### Calculated effective hole mass, band gap and volume per atom for crystals of four elements

Here are effective hole mass, band gap and volume per atom for 9 crystals of four elements. None of these are measured. They were calculated with PBE+U in Quantum ESPRESSO.

| crystal | structure | hole mass (mₑ) | band gap (eV) | volume per atom (Å³) |
|---|---|---|---|---|
| HfTiPb2O6 | R3m | 0.7 | 2.87 | 13.69 |
| MgTi2PbO6 | I4mm | 0.9 | 2.67 | 13.80 |
| HfTiPb2O6 | P4mm | 0.6 | 2.52 | 13.93 |
| CaTi2PbO6 | I4mm | 0.8 | 2.46 | 13.45 |
| BaCaTiO4 | I4mm | 1.4 | 2.29 | 14.37 |
| LaCuSO | P4/nmm | 0.7 | 2.18 | 17.60 |
| BaTiPbO4 | I4mm | 0.8 | 2.17 | 15.31 |
| V2BiSbO8 | P422 | 0.4 | 1.15 | 12.67 |
| MgZnRh4O8 | F-43m | 2.5 | 0.81 | 11.49 |

Knowing the effective hole mass of a crystal here does not help to guess its band gap. MgZnRh4O8 has the largest effective hole mass, at 2.5 mₑ. V2BiSbO8 has the smallest, at 0.4 mₑ.